Values of mean nearest-neighbour distance and surface energy were calculated for 6 films that contain scandium using SevenNet-0 in SevenNet and are tabulated here.

| crystal | crystal structure | film | mean nearest-neighbour distance (Å) | surface energy (J/m²) |
|---|---|---|---|---|
| ScBN2(001) | C2/m | 9.8 Å | 1.634 | 0.74 |
| ScAlO3(11-20) | R3c | 10.2 Å | 1.904 | 1.40 |
| ScAlN2(11-20) | P3m1 | 8.3 Å | 1.910 | 1.21 |
| ScGaN2(10-10) | R-3m | 4.5 Å | 1.948 | 1.64 |
| Sc3Al2N5(100) | C2/m | 13.2 Å | 2.046 | 2.34 |
| ScTaMnCo(110) | P4mm | 6.5 Å | 2.568 | 1.80 |

- At 2.34 J/m², the surface energy of Sc3Al2N5(100) is the highest in the set. The surface energy of ScBN2(001), 0.74 J/m², is the lowest.
- In general, a larger mean nearest-neighbour distance goes with a higher surface energy in this table.
- One exception is ScAlN2(11-20) compared with ScAlO3(11-20). Its mean nearest-neighbour distance of 1.910 Å exceeds the 1.904 Å of ScAlO3(11-20), while its surface energy of 1.21 J/m² is lower than the 1.40 J/m² of ScAlO3(11-20).